The density of states near the Fermi level, basal-plane Drude plasma energy and c-axis product of resistivity and mean free path of crystals that contain tantalum

Calculations with PBEsol, run in VASP, supply the density of states near the Fermi level, basal-plane Drude plasma energy and c-axis product of resistivity and mean free path of the 8 crystals that contain tantalum in the table.

```
crystal	structure	DOS within 0.2 eV of the Fermi level (states/eV per atom)	basal-plane Drude plasma energy (eV)	c-axis product of resistivity and mean free path (×10⁻¹⁶ Ω m²)
Ta2Ag	CdI2 type	0.745	4.427	4.8
TiTaCN	P4/mmm	0.342	7.641	6.9
TaNiGe	P6_3mc	0.496	1.496	9.2
TaAlPt2	P4/mmm	0.649	5.986	10.7
TaNb2WC2	P3m1	0.353	4.247	13.4
Ta2VMoC2	P3m1	0.413	3.955	13.5
TiTaVN3	P-6	0.256	2.773	14.4
TiTaCu	P4/nmm	0.921	5.941	18.3
```

The density of states near the Fermi level varies from crystal to crystal without any evident link to the basal-plane Drude plasma energy. Of all entries, TiTaCu shows the highest density of states near the Fermi level (0.921 states/eV per atom), while TiTaVN3 shows the lowest (0.256 states/eV per atom).